For 10 sheets that contain phosphorus, the table gives the band gap and mean nearest-neighbour distance that PBE calculations in GPAW 26.7.0 yield.

```
crystal	band gap (eV)	mean nearest-neighbour distance (Å)
CrPO4	1.80	1.64
Ge3AsP2	1.52	2.39
AgBiP2Se6	1.42	2.35
TaNbIn2P4Br4	0.44	2.54
TaNbIn2P4Cl4	0.43	2.49
TaNbIn2P4I4	0.34	2.63
WMoP2Br2	0.29	2.50
WPI	0.00	2.58
TiSnPTe2	0.00	2.71
TaInPCl	0.00	2.53
```

As a rule, the mean nearest-neighbour distance is smaller where the band gap is larger. The tendency does not hold for TaNbIn2P4I4 and TaInPCl. Although TaNbIn2P4I4 has a larger band gap (0.34 eV against 0.00 eV), its mean nearest-neighbour distance is larger than that of TaInPCl (2.63 Å against 2.53 Å). The comparison of TaNbIn2P4Br4 with WMoP2Br2 shows the same kind of departure. With 0.44 eV against 0.29 eV, TaNbIn2P4Br4 has the larger band gap, but its mean nearest-neighbour distance of 2.54 Å is larger than that of WMoP2Br2, which is 2.50 Å.